Calculated change in volume per atom, maximum gap near the Fermi level and distance to the site's neighbours for point defects in crystals that contain carbon

The table lists 7 point defects in crystals that contain carbon with their change in volume per atom, maximum gap near the Fermi level and distance to the site's neighbours. All values were calculated with PBE in the unnamed code.

| crystal | crystal structure | defect | change in volume (%) | max. gap near the Fermi level (eV) | mean distance to neighbours (Å) |
|---|---|---|---|---|---|
| SiC | wurtzite | 12.5% P | -0.8 | 2.2 | 1.85 |
| Si4SnC5 | R3m | Ge-doped, cell of 40 atoms | 0.7 | 1.1 | 2.00 |
| SnC | P6_3mc | 16.7% Ga | -3.3 | 0.5 | 2.12 |
| Cd2AgCCl | P4mm | Hg-doped, cell of 30 atoms | 0.8 | 0.7 | 2.16 |
| Si4GeC5 | R3m | Bi-doped, cell of 40 atoms | 3.4 | 1.4 | 2.18 |
| Al2CS | R3m | P-doped, cell of 64 atoms | 1.3 | 0.8 | 2.34 |
| LiC | Immm | Ca-doped, −1% biaxial strain in the (001) plane, cell of 64 atoms | 1.8 | 3.0 | 2.53 |

- Of all the crystals here, Ca-doped LiC has the largest distance to the site's neighbours: 2.53 Å. At the other end sits SiC with 12.5% P, with 1.85 Å.
- Crystals with a larger change in volume per atom tend to have a larger distance to the site's neighbours as well. The rule is not strict.
- Compare SiC with 12.5% P and SnC with 16.7% Ga. SiC with 12.5% P has the larger change in volume per atom, -0.8 % against -3.3 %. But its distance to the site's neighbours, 1.85 Å, is smaller than the 2.12 Å of SnC with 16.7% Ga.